### Results for crystals that contain selenium: minimum direct gap, effective electron mass and effective hole mass

This entry records minimum direct gap, effective electron mass and effective hole mass of 13 crystals that contain selenium. The values were calculated with r2SCAN+rVV10, using VASP. The structures used here came from an earlier relaxation with PBEsol. The mean atomic mass came from the formula, not from the calculations.

```
crystal	structure	minimum direct gap (eV)	electron mass (mₑ)	mean atomic mass (u)	hole mass (mₑ)
Pb2SeSO6	Pm	3.4	0.58	62.1	1.8
SrWSe4	I4_1/a	0.9	0.83	97.9	1.0
SeICl	R-3	1.4	1.12	80.4	0.8
Mg5Se2S3	R3m	3.3	0.25	37.6	0.8
LaLuMgSe4	I4mm	2.0	0.61	93.4	0.6
Zn5PbSe4S2	Cm	2.0	0.21	76.2	0.6
Zn5Se2S3	R3m	2.0	0.17	58.1	0.4
Cd5Se2S3	R3m	1.1	0.12	81.6	0.3
CdSe	wurtzite	1.1	0.10	95.7	0.3
Zn2TeSe	P-4m2	1.5	0.13	84.3	0.2
Cd5Te4Se	R3m	0.8	0.10	115.1	0.2
ScInSe3	P6_3/mmc	0.6	0.10	79.3	0.1
Ge3TeSeS	Cm	0.4	0.15	76.1	0.1
```

Crystals that contain cadmium, 3 in all, averaged 0.11 mₑ in effective electron mass, against 0.41 mₑ for the remaining ones. A tendency showed between effective hole mass and effective electron mass: the two mostly rose together. CdSe and Ge3TeSeS did not fit the tendency. CdSe had the larger effective hole mass, 0.3 mₑ against 0.1 mₑ, and still the smaller effective electron mass, 0.10 mₑ against 0.15 mₑ.

Whether every crystal listed here can actually be made was not established by these calculations. Some are known only as calculated structures.